The table lists the maximum shift of a host atom and defect formation energy of 8 point defects in crystals that contain germanium, calculated with SevenNet-l3i5 in SevenNet.

```
crystal    crystal structure                                             defect  max. shift of a host atom (Å)  defect formation energy (eV)
Si4Ge3Sn                 R3m  Si-on-Ge antisite (site 2 of 3), cell of 32 atoms                           0.05                          0.04
Mg2SiGeO6                 R3  Ge-on-Mg antisite (site 1 of 2), cell of 40 atoms                           0.12                          5.28
SiGe5N8                   Pm         Ge vacancy (site 4 of 5), cell of 27 atoms                           0.13                          9.09
GeSnSeS                  R3m                       Sn vacancy, cell of 27 atoms                           0.30                          0.45
LaPd2Ge2              I4/mmm                La-on-Pd antisite, cell of 25 atoms                           0.34                          1.60
Hf2SiGeO8                I-4  Si-on-Hf antisite (site 2 of 2), cell of 24 atoms                           0.35                          6.64
Ge                  P6_3/mmc                   H interstitial, cell of 37 atoms                           0.41                          0.82
Si3GeSnC3               P3m1   C-on-Si antisite (site 1 of 3), cell of 32 atoms                           0.56                          3.23
```

In this table, the maximum shift of a host atom and the defect formation energy show no clear relation to each other.

These are neutral defects, and the stated energies correspond to exchanging atoms with the pure elements.